**Calculated values of defect formation energy and outward shift of the neighbours for point defects in crystals that contain nitrogen**

For 6 point defects in crystals that contain nitrogen, the defect formation energy and outward shift of the neighbours were calculated with SevenNet-0, using SevenNet 0.13.0. The results are collected in the following table.

| crystal | crystal structure | defect | defect formation energy (eV) | mean outward shift of neighbours (Å) |
|---|---|---|---|---|
| Sc3AlN4 | Cmmm | Al vacancy, cell of 31 atoms | 6.245 | 0.19 |
| ScInN2 | R-3m | Sc vacancy, cell of 27 atoms | 5.765 | 0.17 |
| Ti4CN3 | P4/mmm | N vacancy (site 2 of 2), cell of 31 atoms | 2.922 | 0.07 |
| NbVN2 | Pmma | Nb-on-V antisite, cell of 32 atoms | 0.035 | 0.05 |
| ZrHf3N4 | Cmmm | Zr vacancy, +0.75% biaxial strain in the (001) plane, cell of 31 atoms | 2.120 | 0.04 |
| Sn3N4 | Fd-3m | N vacancy, cell of 27 atoms | 1.289 | −0.03 |

Of all the crystals listed, the Al vacancy in Sc3AlN4 had the highest defect formation energy and the Nb-on-V antisite in NbVN2 the lowest. As a tendency, the defect formation energy increased along with the outward shift of the neighbours across the table. One exception was the Nb-on-V antisite in NbVN2: its outward shift of the neighbours was larger than that of the Zr vacancy in ZrHf3N4 (0.05 Å against 0.04 Å), yet its defect formation energy, 0.035 eV, was lower than the 2.120 eV of the Zr vacancy in ZrHf3N4.